Maximum shift of a host atom and defect formation energy of point defects in crystals that contain oxygen

We calculate the maximum shift of a host atom and defect formation energy of 7 point defects in crystals that contain oxygen with MACE-MPA-0 in MACE 0.3.16, and the following table reports the results.

\begin{tabular}{lrrrr}
\hline
crystal & crystal structure & defect & max. shift of a host atom (Å) & defect formation energy (eV) \\
\hline
CaTeO4 & I4\_1/a & O vacancy, cell of 23 atoms & 0.32 & 1.1 \\
Ca3P2O8 & R-3m & O vacancy (2-fold site), cell of 51 atoms & 0.16 & 4.6 \\
ZrO2 & P4\_2/mnm & O vacancy, cell of 23 atoms & 0.15 & 6.0 \\
Mg2Zn3O5 & R3m & O vacancy (site 2 of 5), cell of 29 atoms & 0.29 & 5.9 \\
LiScO2 & I4\_1/amd & Sc vacancy, cell of 31 atoms & 0.37 & 12.9 \\
Zr3O & R-3c & O vacancy, cell of 31 atoms & 0.04 & 5.9 \\
Ba2LaCu3O6 & P4/mmm & Ba vacancy, cell of 23 atoms & 0.30 & 6.3 \\
\hline
\end{tabular}

The Sc vacancy in LiScO2 shows the highest defect formation energy in the table (12.9 eV), while the O vacancy in CaTeO4 shows the lowest (1.1 eV). In this table the defect formation energy and the maximum shift of a host atom show no clear relation.

Each defect is neutral, and its energy counts atoms as exchanged with the pure elements.